# Band gap, interlayer binding energy and mean nearest-neighbour distance, calculated for sheets that contain antimony

Calculated with PBE+D3(BJ) in VASP, the band gap, interlayer binding energy and mean nearest-neighbour distance of 9 sheets that contain antimony are listed here.

```
crystal                                form  band gap (eV)  binding energy of the two layers (J/m²)  mean nearest-neighbour distance (Å)
GaSbTeSe2              parallel, Se over Te            0.0                                     0.30                                2.762
BiSbSe3                parallel, Se over Sb            0.5                                     0.34                                2.860
GaSbSe2S            turned 180°, Se over Sb            0.5                                     0.34                                2.626
BiSbTe2Se              parallel, Te over Sb            0.5                                     0.38                                3.011
InSbTe2Se              parallel, Te over In            0.0                                     0.41                                2.931
InSbTe3    turned 180°, Te over a deeper Te            0.0                                     0.42                                2.979
Sb2Te2Se            turned 180°, Se over Sb            0.4                                     0.43                                2.950
Sb2TeSe2               parallel, Se over Se            0.3                                     0.43                                2.908
BiSbTe3       parallel, Te over a deeper Te            0.5                                     0.46                                3.057
```

Mean nearest-neighbour distance and interlayer binding energy tend to rise together in this table. The tendency fails for BiSbTe2Se and Sb2TeSe2: mean nearest-neighbour distance 3.011 Å against 2.908 Å, interlayer binding energy 0.38 J/m² against 0.43 J/m². The crystal with the larger mean nearest-neighbour distance, BiSbTe2Se, has the lower interlayer binding energy. The mean nearest-neighbour distance is largest for BiSbTe3 and smallest for GaSbSe2S.